### Calculated density, maximum zone-centre phonon frequency without LO shift, mean nearest-neighbour distance and minimum direct gap for a set of crystals of two elements

Here we give the density, maximum zone-centre phonon frequency without LO shift, mean nearest-neighbour distance and minimum direct gap for 7 crystals of two elements. These are calculated values, obtained with PBEsol+D3(BJ)-ATM in the unnamed code.

```
crystal,structure,density (g/cm³),"max. phonon at Γ, no LO shift (cm⁻¹)",mean nearest-neighbour distance (Å),minimum direct gap (eV)
MgH2,rutile,1.5,1515.72,1.9052,4.475
MgF2,rutile,3.2,510.75,1.9784,6.988
BeS,zinc blende,2.5,595.77,2.0793,5.559
ThO2,fluorite,10.4,459.06,2.3961,4.494
MgCl2,rutile,2.5,321.51,2.4653,4.696
MgS,rock salt,2.8,264.34,2.5639,3.944
MgBr2,rutile,4.0,284.77,2.6200,3.226
```

The maximum zone-centre phonon frequency without LO shift ranges from 264.34 cm⁻¹ for MgS to 1515.72 cm⁻¹ for MgH2. On the whole, the higher the maximum zone-centre phonon frequency without LO shift, the smaller the mean nearest-neighbour distance. The rule does not hold for every pair. Although BeS has the higher maximum zone-centre phonon frequency without LO shift (595.77 cm⁻¹, compared with 510.75 cm⁻¹ for MgF2), its mean nearest-neighbour distance of 2.0793 Å is larger than the 1.9784 Å of MgF2. The maximum zone-centre phonon frequency without LO shift drops steadily as we move down the group in MgF2 510.75 cm⁻¹, MgCl2 321.51 cm⁻¹, MgBr2 284.77 cm⁻¹.